### Computed distance to the site's neighbours and change in volume per atom across point defects in crystals that contain silicon

Here are calculated values for 7 point defects in crystals that contain silicon, covering distance to the site's neighbours and change in volume per atom, obtained with PBEsol using VASP.

| crystal | crystal structure | defect | mean distance to neighbours (Å) | change in volume (%) |
|---|---|---|---|---|
| Co2NiSi6 | P-3m1 | 16.7% In | 2.5782 | 9.610 |
| Si3Sn5 | P-43m | P-doped, cell of 32 atoms | 2.6420 | 0.503 |
| SiGe | Pmna | 25% P, −3% biaxial strain in the (001) plane | 2.3530 | -1.938 |
| Si4Ge5Sn | I-4m2 | 25% Al | 2.4955 | 2.105 |
| Si2GeN4 | Pm | 12.5% S | 2.1561 | 10.086 |
| Si4Ge3Sn3 | R3m | 25% P | 2.4922 | 0.035 |
| Zr3Ti5Si8 | Pm | 20% Ag | 2.7201 | 1.784 |

Sorting by distance to the site's neighbours tells little about the change in volume per atom here, as the two do not appear to be related.